### Calculated minimum direct gap, electron affinity and ionisation energy of films that contain oxygen

In the following table, 15 films that contain oxygen are compared by their minimum direct gap, electron affinity and ionisation energy, as calculated with HSE06 in VASP 6.6.1. The calculations start from structures previously relaxed with LDA.

| crystal | crystal structure | film | minimum direct gap (eV) | electron affinity (eV) | ionisation energy (eV) |
|---|---|---|---|---|---|
| GeO2(0001) | P3_121 | 9.4 Å | 4.788 | 4.6 | 9.412 |
| SiO2(001) | P4_12_12 | 5.2 Å | 5.087 | 3.9 | 8.986 |
| TiO2(110) | I4_1/amd | 5.3 Å | 4.455 | 3.8 | 8.212 |
| KNO3(010) | Pnma | 10.6 Å | 4.482 | 3.1 | 7.549 |
| NbAlO4(100) | Cmmm | 9.5 Å | 0.896 | 6.6 | 7.280 |
| Hf3Ti2O10(100) | – | 9 Å, Ti at the surface | 3.134 | 3.6 | 6.710 |
| InGaZnO4(11-20) | R3m | 4.9 Å | 2.727 | 4.0 | 6.686 |
| CdO(110) | zinc blende | 7.1 Å | 1.741 | 4.8 | 6.573 |
| Hf3Sn2O10(100) | – | 9 Å, Sn at the surface | 2.187 | 4.5 | 6.381 |
| CeO2(100) | I4_1/amd | 8.5 Å | 3.497 | 2.6 | 6.115 |
| HfO2(100) | – | 9 Å, Hf at the surface | 4.605 | 1.4 | 6.027 |
| Zr2Hf3O10(100) | – | 9 Å, Zr at the surface | 4.471 | 1.5 | 5.962 |
| BaBiClO2(100) | Cmcm | 8.7 Å | 2.490 | 2.8 | 5.280 |
| CuBiSeO(100) | P4/nmm | 3.9 Å | 1.391 | 3.0 | 4.201 |
| BaSrCuBrO2(11-20) | R3m | 6.1 Å | 2.679 | 1.4 | 4.040 |

There is a general tendency for the electron affinity to be larger when the ionisation energy is higher. The tendency does not hold for TiO2(110) and CdO(110): TiO2(110) has the higher ionisation energy of the two, 8.212 eV against 6.573 eV, but its electron affinity, 3.8 eV, is smaller than that of CdO(110), 4.8 eV. The comparison of KNO3(010) with Hf3Sn2O10(100) also runs against the tendency. With an ionisation energy of 7.549 eV, compared with 6.381 eV for Hf3Sn2O10(100), KNO3(010) has the higher ionisation energy of the two, but its electron affinity is smaller: 3.1 eV against 4.5 eV.